The table lists the mean nearest-neighbour distance, work function and surface energy of 11 films that contain boron, calculated with r2SCAN in VASP 6.6.1.

| crystal | crystal structure | film | mean nearest-neighbour distance (Å) | work function (eV) | surface energy (J/m²) |
|---|---|---|---|---|---|
| B5SbAs4(11-20) | R3m | 5.2 Å | 2.06 | 5.440 | 1.44 |
| MoB2(11-20) | P6/mmm | 7.6 Å | 1.94 | 5.255 | 2.27 |
| FeB2(100) | Pnma | 9.6 Å | 1.80 | 5.219 | 2.82 |
| ThB12(001) | Fm-3m | 3.8 Å | 1.72 | 4.981 | 3.38 |
| LaB6(110) | Pm-3m | 8.8 Å | 1.87 | 4.954 | 2.92 |
| HfTaB2(110) | P4/mmm | 4.7 Å | 2.29 | 4.891 | 2.28 |
| SrB6(110) | Pm-3m | 11.8 Å | 1.88 | 4.886 | 3.04 |
| TaNiB2(001) | Pnma | 8.1 Å | 1.98 | 4.867 | 3.13 |
| WB(110) | I4_1/amd | 6.6 Å | 2.01 | 4.592 | 2.36 |
| HfB2(11-20) | P6/mmm | 9.4 Å | 2.01 | 4.307 | 3.80 |
| MoB(001) | Cmcm | 6.1 Å | 2.03 | 4.226 | 3.56 |

In the table, the largest work function belongs to B5SbAs4(11-20) (5.440 eV) and the smallest work function to MoB(001) (4.226 eV). A larger work function mostly goes with a lower surface energy. The tendency does not hold for ThB12(001) and WB(110): the work function of ThB12(001) is larger (4.981 eV against 4.592 eV), but its surface energy, 3.38 J/m², is higher than that of WB(110), 2.36 J/m².